Calculated Poisson's ratio, Young's modulus and maximum zone-centre phonon frequency without LO shift for crystals of space group P4/mmm

Each row is one of 9 crystals of space group P4/mmm, with its calculated Poisson's ratio, Young's modulus and maximum zone-centre phonon frequency without LO shift. The method was PET-OMAD-S, and the program was UPET.

```json
[
  {"crystal": "RbLiH2", "Poisson's ratio": 0.21, "Young's modulus (GPa)": 29, "max. phonon at Γ, no LO shift (cm⁻¹)": 907},
  {"crystal": "Na2Mg3P2S", "Poisson's ratio": 0.26, "Young's modulus (GPa)": 75, "max. phonon at Γ, no LO shift (cm⁻¹)": 405},
  {"crystal": "HfWSi2", "Poisson's ratio": 0.42, "Young's modulus (GPa)": 83, "max. phonon at Γ, no LO shift (cm⁻¹)": 325},
  {"crystal": "Ta2Al5Pt", "Poisson's ratio": 0.29, "Young's modulus (GPa)": 182, "max. phonon at Γ, no LO shift (cm⁻¹)": 336},
  {"crystal": "TiTaVAl5", "Poisson's ratio": 0.25, "Young's modulus (GPa)": 184, "max. phonon at Γ, no LO shift (cm⁻¹)": 344},
  {"crystal": "TiAl2Ru3", "Poisson's ratio": 0.29, "Young's modulus (GPa)": 260, "max. phonon at Γ, no LO shift (cm⁻¹)": 344},
  {"crystal": "TiRu6W", "Poisson's ratio": 0.31, "Young's modulus (GPa)": 326, "max. phonon at Γ, no LO shift (cm⁻¹)": 233},
  {"crystal": "TiVCN", "Poisson's ratio": 0.25, "Young's modulus (GPa)": 411, "max. phonon at Γ, no LO shift (cm⁻¹)": 644},
  {"crystal": "Hf2CN", "Poisson's ratio": 0.22, "Young's modulus (GPa)": 417, "max. phonon at Γ, no LO shift (cm⁻¹)": 564}
]
```

Maximum zone-centre phonon frequency without LO shift and Poisson's ratio run in opposite directions, as a rule. A higher maximum zone-centre phonon frequency without LO shift mostly comes with a lower Poisson's ratio. Na2Mg3P2S breaks the tendency. With 405 cm⁻¹, its maximum zone-centre phonon frequency without LO shift is higher than the 344 cm⁻¹ of TiTaVAl5. Its Poisson's ratio of 0.26 is higher than the 0.25 of TiTaVAl5. The highest Poisson's ratio belongs to HfWSi2 (0.42), and the lowest Poisson's ratio to RbLiH2 (0.21).